Density and lattice parameter a in a set of crystals of the ReO3 type

I used UPET 0.3.1 with PET-OMAD-S to calculate the density and lattice parameter a of 9 crystals of the ReO3 type, and the table lists the results. The mean atomic mass is fixed by the formula of each crystal and is therefore not a calculated result.

| crystal | density (g/cm³) | a (Å) | mean atomic mass (u) |
|---|---|---|---|
| WSe3 | 5.99 | 4.8850 | 105.2 |
| MoSe3 | 4.76 | 4.8796 | 83.2 |
| WS3 | 4.65 | 4.6402 | 70.0 |
| MoS3 | 3.21 | 4.6331 | 48.0 |
| BiF3 | 4.78 | 4.5223 | 66.5 |
| YF3 | 2.98 | 4.3336 | 36.5 |
| InF3 | 4.00 | 4.1459 | 43.0 |
| WO3 | 6.98 | 3.8058 | 58.0 |
| MoO3 | 4.39 | 3.7910 | 36.0 |

WSe3 has the largest lattice parameter a in the table, at 4.8850 Å, while MoO3 has the smallest, at 3.7910 Å. As a tendency, the lattice parameter a and the mean atomic mass rise together: the crystals whose lattice parameter a is larger are mostly those whose mean atomic mass is higher. Compared with WO3, YF3 has a larger lattice parameter a, 4.3336 Å against 3.8058 Å. Its mean atomic mass, however, is lower: 36.5 u for YF3 and 58.0 u for WO3.